## Point defects in crystals that contain iridium: density of states near the Fermi level, outward shift of the neighbours and maximum shift of a host atom

The table below lists the density of states near the Fermi level, outward shift of the neighbours and maximum shift of a host atom of 12 point defects in crystals that contain iridium, all calculated with PBE in VASP.

```
crystal,crystal structure,defect,DOS within 0.4 eV of the Fermi level (states/eV per atom),mean outward shift of neighbours (Å),max. shift of a host atom (Å)
Lu2AgIrBi2,R3m,"Lu-on-Ir antisite, cell of 24 atoms",0.390,0.181,0.350
TiIrO4,Cmmm,"Ir vacancy, cell of 23 atoms",0.532,0.179,0.264
CuIr2S4,spinel,"Ir vacancy, cell of 27 atoms",0.582,0.102,0.170
AlIr,CsCl type,"Ir-on-Al antisite, cell of 32 atoms",0.382,0.053,0.053
Al4CuIr,I422,"Ir-on-Cu antisite, cell of 24 atoms",0.398,0.000,0.102
IrRu,R-3m,"Ru-on-Ir antisite, cell of 32 atoms",0.982,-0.009,0.009
Rh3IrO8,C2/m,"O vacancy (site 3 of 3), cell of 23 atoms",0.589,-0.024,0.053
NiPtIr2Si4,Pm,"Ir vacancy (site 2 of 2), cell of 31 atoms",0.261,-0.054,0.125
IrRu3O8,C2/m,"O vacancy (site 3 of 3), cell of 23 atoms",0.637,-0.065,0.124
Al4CuIrRu2,Pmmm,"Ir vacancy, cell of 31 atoms",0.324,-0.103,0.135
LaIn5Ir,P4/mmm,"La vacancy, cell of 27 atoms",0.426,-0.112,0.148
IrO2,P4_2/mnm,"O vacancy, cell of 23 atoms",0.503,-0.132,0.210
```

If we sort the crystals by maximum shift of a host atom, their density of states near the Fermi level follows no clear pattern. Take the Ir vacancy in NiPtIr2Si4 and the O vacancy in IrRu3O8: their maximum shifts of a host atom (0.125 Å and 0.124 Å) are close, while their densities of states near the Fermi level (0.261 states/eV per atom and 0.637 states/eV per atom) are clearly apart. The density of states near the Fermi level is highest for the Ru-on-Ir antisite in IrRu, at 0.982 states/eV per atom, and lowest for the Ir vacancy in NiPtIr2Si4, at 0.261 states/eV per atom.